Below are 13 crystals of four elements. Their minimum direct gaps come from calculations with PBEsol, run in VASP. The atomic positions and cell shapes had already been relaxed with PBE. The present calculations start from those structures. Unlike the other columns, the mean atomic mass was not computed. It is simply read off from the formula.

```
crystal      structure  mean atomic mass (u)  minimum direct gap (eV)
MgZr4ZnO10        Amm2                    38                     4.35
Sc2Zn2CdO6         R3m                    39                     1.21
Sr2ScNbO6       P4/mmm                    41                     0.91
BaHfAl2O6          R32                    47                     3.07
Al12SbAs9P2         Pm                    49                     1.18
KZr2BiO6          C2/m                    53                     3.09
TaAg2AsO6          R-3                    57                     1.35
BaSn2PbO6        I-42m                    68                     1.31
Ba3ZnP2S        P4/mmm                    82                     0.67
Ba3ZnP2Te       P4/mmm                    95                     0.58
GeSn2Te2Se        P3m1                   107                     0.38
Cs2Au2Br5Cl       Fmm2                   109                     0.79
Cs2GePbI6       P4/mmm                   131                     0.82
```

Of all the crystals here, MgZr4ZnO10 has the largest minimum direct gap, with 4.35 eV. The smallest minimum direct gap is found for GeSn2Te2Se, with 0.38 eV. Compare the columns for mean atomic mass and minimum direct gap. Where the mean atomic mass is higher, the minimum direct gap is mostly smaller. The tendency does not hold everywhere. Take KZr2BiO6 and Sc2Zn2CdO6. The mean atomic mass of KZr2BiO6 is 53 u and that of Sc2Zn2CdO6 is 39 u, so KZr2BiO6 has the higher mean atomic mass. Even so, the minimum direct gap of KZr2BiO6 is larger than that of Sc2Zn2CdO6, 3.09 eV compared with 1.21 eV. Likewise, compare TaAg2AsO6 with Sr2ScNbO6. The mean atomic mass is higher for TaAg2AsO6, at 57 u rather than 41 u. The minimum direct gap does not follow this order. It is larger for TaAg2AsO6, 1.35 eV against 0.91 eV. For the minimum direct gap, a mean of 2.18 eV holds for the 7 crystals that contain oxygen, and a mean of 0.74 eV for the others.